The table below lists the defect formation energy, density of states near the Fermi level and outward shift of the neighbours of 13 selenium vacancies in crystals that contain sulfur, which I calculated with PBE+D3(BJ) in VASP.

| crystal | crystal structure | defect | defect formation energy (eV) | DOS within 0.4 eV of the Fermi level (states/eV per atom) | mean outward shift of neighbours (Å) |
|---|---|---|---|---|---|
| Pt2Se3S | P3m1 | Se vacancy (site 1 of 3), cell of 23 atoms | 2.086 | 0.31 | -0.01 |
| Hf2TeSe2S | P3m1 | Se vacancy (site 2 of 2), cell of 23 atoms | 3.955 | 0.34 | 0.00 |
| TaWSe2S2 | P3m1 | Se vacancy (next to 3 W), cell of 23 atoms | 3.366 | 0.41 | -0.06 |
| TiPt3Se7S | Pm | Se vacancy (site 1 of 7), cell of 23 atoms | 1.846 | 0.30 | 0.01 |
| PtSeS | C2/m | Se vacancy, cell of 35 atoms | 1.988 | 0.24 | -0.03 |
| TaMoSe3S | P3m1 | Se vacancy (site 1 of 3), cell of 23 atoms | 3.307 | 0.46 | -0.04 |
| Ta2W2Se3S5 | Cm | Se vacancy (site 3 of 3), cell of 23 atoms | 2.752 | 0.39 | -0.14 |
| NbSnSeS3 | P3m1 | Se vacancy, cell of 23 atoms | 2.240 | 0.28 | 0.33 |
| Hf4Te3Se3S2 | P3m1 | Se vacancy (site 2 of 3), cell of 35 atoms | 3.740 | 0.29 | 0.26 |
| Pt3Se5S | P3m1 | Se vacancy (site 1 of 5), cell of 35 atoms | 2.034 | 0.27 | 0.02 |
| Sn4TeSe3S4 | P3m1 | Se vacancy (site 2 of 3), cell of 35 atoms | 1.306 | 0.17 | 0.04 |
| Pt4Se5S3 | P3m1 | Se vacancy (site 2 of 5), cell of 35 atoms | 1.967 | 0.25 | -0.01 |
| TaWSeS3 | P3m1 | Se vacancy, cell of 23 atoms | 3.228 | 0.41 | -0.06 |

I get the highest density of states near the Fermi level for the Se vacancy in TaMoSe3S, at 0.46 states/eV per atom, and the lowest density of states near the Fermi level for the Se vacancy in Sn4TeSe3S4, at 0.17 states/eV per atom. As a rule in this table, a higher density of states near the Fermi level goes together with a higher defect formation energy. The Se vacancy in Ta2W2Se3S5 and the Se vacancy in Hf4Te3Se3S2 go against this. The Se vacancy in Ta2W2Se3S5 has the higher density of states near the Fermi level of the two, 0.39 states/eV per atom compared with 0.29 states/eV per atom, but its defect formation energy, 2.752 eV, is lower than the 3.740 eV of the Se vacancy in Hf4Te3Se3S2. The Se vacancy in TiPt3Se7S and the Se vacancy in Pt3Se5S also go against the trend: the Se vacancy in TiPt3Se7S has the higher density of states near the Fermi level (0.30 states/eV per atom against 0.27 states/eV per atom), yet its defect formation energy is lower, 1.846 eV against 2.034 eV for the Se vacancy in Pt3Se5S. Averaged over the 4 crystals that contain tantalum, the density of states near the Fermi level is 0.42 states/eV per atom. For the rest it is 0.27 states/eV per atom.